### Calculated maximum atomic spin moment and gap between filled and empty levels of iridium-doped crystals

Here are the maximum atomic spin moment and gap between filled and empty levels I calculated for 6 iridium-doped crystals, using PBEsol as implemented in CP2K. I should add that the structures used here had already been relaxed with HSE06.

| crystal | crystal structure | defect | max. spin moment of an atom (μB) | gap between filled and empty levels (eV) |
|---|---|---|---|---|
| Si3N4 | P6_3/m | Ir-doped, cell of 42 atoms | 0.554 | 0.36 |
| HfSiO4 | I4_1/amd | Ir-doped, cell of 48 atoms | 0.685 | 0.48 |
| BaNi2As2O8 | R-3 | Ir-doped, cell of 52 atoms | 1.603 | 0.48 |
| CdS | zinc blende | Ir-doped, cell of 32 atoms | 1.799 | 0.00 |
| ZnS | P6_3mc | Ir-doped, cell of 48 atoms | 1.822 | 0.18 |
| SrTiO3 | I4/mcm | Ir-doped, cell of 40 atoms | 2.433 | 0.50 |

Sorting the table by gap between filled and empty levels does not bring the maximum atomic spin moment into any recognisable order. If you separate out the 3 crystals that contain oxygen, their mean gap between filled and empty levels is 0.49 eV, against 0.18 eV for the remaining ones.